Crystals of space group F-43m: calculated Poisson's ratio, elastic constant C12 and density

Calculations with SevenNet-0 in SevenNet provided the Poisson's ratio, elastic constant C12 and density of 11 crystals of space group F-43m, which are listed in the table below. The mean atomic mass in the table is not a calculated result but follows directly from the chemical formula.

\begin{tabular}{lrrrr}
\hline
crystal & Poisson's ratio & mean atomic mass (u) & C12 (GPa) & density (g/cm³) \\
\hline
AlAgRhRu & 0.4636 & 84.71 & 161 & 9.346 \\
HfVMnOs & 0.4374 & 118.65 & 152 & 13.193 \\
TaMnAlPt & 0.4299 & 114.49 & 183 & 12.917 \\
TiNiWMo & 0.4002 & 96.59 & 203 & 10.965 \\
SnSiO4 & 0.3919 & 35.13 & 94 & 2.554 \\
Li4NiF7 & 0.3856 & 18.29 & 41 & 2.409 \\
Be4CdCu & 0.3755 & 35.33 & 110 & 5.601 \\
TiAlCoRu & 0.3675 & 58.71 & 179 & 7.266 \\
LiYbRhSb & 0.3443 & 101.17 & 75 & 9.271 \\
BaSrTiNbO6 & 0.2828 & 46.17 & 101 & 5.735 \\
V4GaTe8 & 0.1819 & 99.56 & 8 & 6.022 \\
\hline
\end{tabular}

A crystal with a higher density usually also has a higher elastic constant C12, with some exceptions. The trend does not hold for LiYbRhSb and Be4CdCu. Although the density of LiYbRhSb is higher, at 9.271 g/cm³ compared with 5.601 g/cm³, its elastic constant C12 is lower: 75 GPa against 110 GPa. A further exception is V4GaTe8 against SnSiO4: its density is higher (6.022 g/cm³ against 2.554 g/cm³), yet its elastic constant C12 is lower (8 GPa against 94 GPa). With a density of 9.346 g/cm³ for AlAgRhRu and 9.271 g/cm³ for LiYbRhSb, the two crystals are almost equal in this respect. Their elastic constant C12, however, is 161 GPa and 75 GPa.

Whether each of these crystals can actually be made is not established by such calculations. Some are known only on paper.